### Films that contain indium: calculated surface energy, work function and band gap

Listed below are 7 films that contain indium with their surface energy, work function and band gap, all calculated with PBE using CP2K.

| crystal | crystal structure | film | surface energy (J/m²) | work function (eV) | band gap (eV) |
|---|---|---|---|---|---|
| InTl(10-10) | R-3m | 6.0 Å | 0.250 | 3.9 | 0.00 |
| InSn(010) | Cmme | 6.9 Å | 0.351 | 4.0 | 0.00 |
| InAu2Sb(100) | P2_1/m | 11.2 Å | 0.368 | 4.6 | 0.00 |
| LiInO(110) | P4/mmm | 10.7 Å | 0.388 | 4.1 | 0.00 |
| InAg3(111) | Cu3Au type | 12.2 Å | 0.555 | 4.3 | 0.00 |
| InCuO2(10-10) | R-3m | 3.9 Å | 1.142 | 5.6 | 0.00 |
| InN(110) | rock salt | 11.5 Å | 1.390 | 4.5 | 0.00 |

The highest surface energy in the table belongs to InN(110), at 1.390 J/m², and the lowest to InTl(10-10), at 0.250 J/m². The work function and the surface energy tend to rise together across the table. InAu2Sb(100) has a larger work function than InAg3(111), 4.6 eV against 4.3 eV. Its surface energy is nevertheless lower, 0.368 J/m² against 0.555 J/m².